## Crystals that contain vanadium: degree of spin polarisation near the Fermi level and density of states near the Fermi level

This table covers 8 crystals that contain vanadium. For each one it gives the degree of spin polarisation near the Fermi level and density of states near the Fermi level. We calculated these with LDA, using Quantum ESPRESSO. The crystal structures were relaxed with r2SCAN before these calculations.

| crystal | degree of spin polarisation (%) | DOS within 0.2 eV of the Fermi level (states/eV per atom) |
|---|---|---|
| ZrVN2 (P4/mmm) | 29.6 | 0.814 |
| VO2 (rutile) | 59.6 | 0.624 |
| V3MoO6 (R3) | 66.0 | 0.551 |
| BaSrZrVO6 (F-43m) | 66.5 | 0.364 |
| BaSrHfVO6 (F-43m) | 82.9 | 0.358 |
| Sr2VO4 (I4/mmm) | 78.2 | 0.339 |
| Ca2VO4 (I4/mmm) | 71.8 | 0.329 |
| VPb2O4 (I4/mmm) | 84.5 | 0.323 |

The degree of spin polarisation near the Fermi level and the density of states near the Fermi level tend to move in opposite directions. A crystal with a higher degree of spin polarisation near the Fermi level usually has a lower density of states near the Fermi level. Compare BaSrHfVO6 with Ca2VO4. The degree of spin polarisation near the Fermi level is higher for BaSrHfVO6 (82.9 %) than for Ca2VO4 (71.8 %). But the density of states near the Fermi level of BaSrHfVO6 (0.358 states/eV per atom) is higher than that of Ca2VO4 (0.329 states/eV per atom). Of all the crystals, ZrVN2 has the highest density of states near the Fermi level (0.814 states/eV per atom). VPb2O4 has the lowest density of states near the Fermi level (0.323 states/eV per atom).